We begin with a table of 11 crystals that contain potassium and their band gaps. The values come from calculations with HSE06@PBE, carried out in GPAW. Before these calculations, the structures had been relaxed with another method, PBE. We should keep in mind that the mean atomic mass is taken from the formula. It is not a calculated result.

```
crystal	structure	band gap (eV)	mean atomic mass (u)
KAl2MoF6	Fm-3m	1.54	30.3
KZnP	P6_3/mmc	1.67	45.2
KNa2AuO2	Imm2	1.81	52.3
KBiO2	R-3m	1.87	70.0
K3SbS4	Cmc2_1	3.22	45.9
KTaO3	Amm2	3.93	53.6
K2HCl	P4/mbm	4.37	28.7
KI	NiAs type	4.66	83.0
KNbO3	R-3	5.98	36.0
KTaO3	R-3	6.43	53.6
RbK3Cl2F2	Pm	6.46	39.0
```

In this table the mean atomic mass and the band gap show no clear relation to each other. The band gap of RbK3Cl2F2, 6.46 eV, is the largest in the table, while that of KAl2MoF6, 1.54 eV, is the smallest.